Substitution energy, distance to the site's neighbours and change in volume per atom of point defects in crystals that contain zirconium

For 12 point defects in crystals that contain zirconium, the substitution energy, distance to the site's neighbours and change in volume per atom were calculated with PBEsol in VASP 6.6.1 and collected in the table below.

```
crystal	crystal structure	defect	substitution energy (eV)	mean distance to neighbours (Å)	change in volume (%)
Zr10Sn7	P-31m	As-doped, cell of 34 atoms	-2.47	2.6589	-1.237
ZrPtGe	half-Heusler	Ti-doped, cell of 24 atoms	0.54	2.5795	-1.229
ZrTa4C5	R-3m	Mo-doped, cell of 40 atoms	2.26	2.2494	-1.068
SrZrPI	R3m	Na-doped, cell of 28 atoms	0.90	2.8194	-0.771
ZrHf4N5	R-3m	H-doped, cell of 30 atoms	3.15	2.2731	-0.061
Zr2Ir	I4/mcm	Ag-doped, cell of 24 atoms	2.06	2.8393	0.126
Zr2HfNbN4	P-6m2	O-doped, cell of 32 atoms	-1.18	2.2883	0.162
ZrTi2PtSi4	Pm	Ge-doped, cell of 32 atoms	0.64	2.6770	0.536
Ba3ZrSn2O9	P4/mmm	N-doped, cell of 30 atoms	5.04	2.1011	0.671
ZrTi2CN2	I4mm	B-doped, cell of 30 atoms	3.61	2.2393	1.311
ZrHfTiN3	P3m1	Sn-doped, +3% biaxial strain in the (0001) plane, cell of 24 atoms	6.04	2.2333	1.609
ZrHf2SnO8	Pmmm	La-doped, cell of 24 atoms	3.96	2.2976	4.648
```

The change in volume per atom ranged from −1.237 % for As-doped Zr10Sn7 to 4.648 % for La-doped ZrHf2SnO8. In most pairs of crystals, the one with the larger change in volume per atom also had the higher substitution energy. An example that did not follow was O-doped Zr2HfNbN4 against Mo-doped ZrTa4C5. The change in volume per atom was 0.162 % for O-doped Zr2HfNbN4 and −1.068 % for Mo-doped ZrTa4C5, yet the substitution energy of O-doped Zr2HfNbN4 (−1.18 eV) was lower than that of Mo-doped ZrTa4C5 (2.26 eV). Ge-doped ZrTi2PtSi4 compared with H-doped ZrHf4N5 is an exception too. Although the change in volume per atom of Ge-doped ZrTi2PtSi4 is larger (0.536 % against −0.061 %), its substitution energy is lower: 0.64 eV against 3.15 eV. The 4 crystals that contain hafnium averaged 1.589 % in change in volume per atom, while all other crystals averaged −0.208 %.

Each defect was neutral, and its energy was referenced to the pure elements with which atoms were exchanged.